This table lists the density, maximum zone-centre phonon frequency without LO shift, minimum optical phonon frequency and isotopically pure lattice thermal conductivity at 300 K of 6 crystals of space group Pmm2. All values were calculated with r2SCAN in the unnamed plane-wave code.

\begin{tabular}{lrrrr}
\hline
crystal & density (g/cm³) & max. phonon at Γ, no LO shift (cm⁻¹) & min. optical phonon at Γ (cm⁻¹) & lattice thermal conductivity at 300 K, single isotopes (W/(m K)) \\
\hline
CdHgTeSe & 6.70 & 167.60 & 20.0 & 0.9 \\
GaIn5AsP5 & 4.79 & 343.32 & 45.8 & 24.4 \\
Ga2In2AsP3 & 4.74 & 354.44 & 59.0 & 29.9 \\
Al3InAs4 & 4.26 & 377.58 & 64.9 & 26.3 \\
GaIn3P4 & 4.60 & 353.25 & 65.6 & 41.6 \\
BeCdTeSe & 5.35 & 458.33 & 67.2 & 8.8 \\
\hline
\end{tabular}

- Now compare isotopically pure lattice thermal conductivity at 300 K and density. Crystals with a higher isotopically pure lattice thermal conductivity at 300 K mostly have a lower density. This is a tendency, not a strict rule.
- Not every pair follows the trend. For Ga2In2AsP3 the isotopically pure lattice thermal conductivity at 300 K is 29.9 W/(m K) and the density is 4.74 g/cm³. For Al3InAs4 they are 26.3 W/(m K) and 4.26 g/cm³. So Ga2In2AsP3 has the higher isotopically pure lattice thermal conductivity at 300 K, but its density is higher.
- Now group the crystals. Take the 3 that contain arsenic. Their density averages 4.60 g/cm³. For the rest, the average is 5.55 g/cm³.
- For CdHgTeSe the density is 6.70 g/cm³. No crystal in the table goes above that. For Al3InAs4 it is 4.26 g/cm³, and none goes below.